The shear modulus and Debye temperature of 18 crystals of space group Imm2 are listed below. They were computed with SevenNet, using SevenNet-0.

| crystal | shear modulus (GPa) | elastic Debye temperature (K) |
|---|---|---|
| ScAu7Pt | 12 | 111.2 |
| Cd2HgTe3 | 10 | 129.6 |
| Cd2HgSe3 | 12 | 149.9 |
| Cd2HgS3 | 10 | 152.4 |
| GaIn2Sb3 | 13 | 160.8 |
| Ga2InSb3 | 14 | 169.1 |
| Li4Ag4S3O | 8 | 180.9 |
| Al4BSb2As3 | 29 | 305.3 |
| Hf2SiC | 62 | 319.2 |
| Al2In3P5 | 30 | 323.3 |
| TaNb5As2P4 | 62 | 374.5 |
| W2MoN3 | 97 | 413.8 |
| TaMoN2 | 105 | 454.1 |
| Nb2VSnO8 | 59 | 475.9 |
| AlGaCu2O4 | 57 | 487.4 |
| MgAl2Ga2CdO8 | 61 | 527.9 |
| Ti2Mo2CN | 97 | 537.5 |
| Nb2CN | 134 | 616.9 |

The table shows a link between the two properties. A higher Debye temperature mostly comes with a higher shear modulus. Compare Li4Ag4S3O with ScAu7Pt. The Debye temperature is higher for Li4Ag4S3O (180.9 K) than for ScAu7Pt (111.2 K). Still, the shear modulus of Li4Ag4S3O is lower, at 8 GPa against 12 GPa. AlGaCu2O4 is another exception. Its Debye temperature is higher than that of Hf2SiC, at 487.4 K against 319.2 K. Yet its shear modulus is lower, at 57 GPa against 62 GPa. The Debye temperature of Nb2CN is 616.9 K, the highest in the table. The Debye temperature of ScAu7Pt is 111.2 K, the lowest.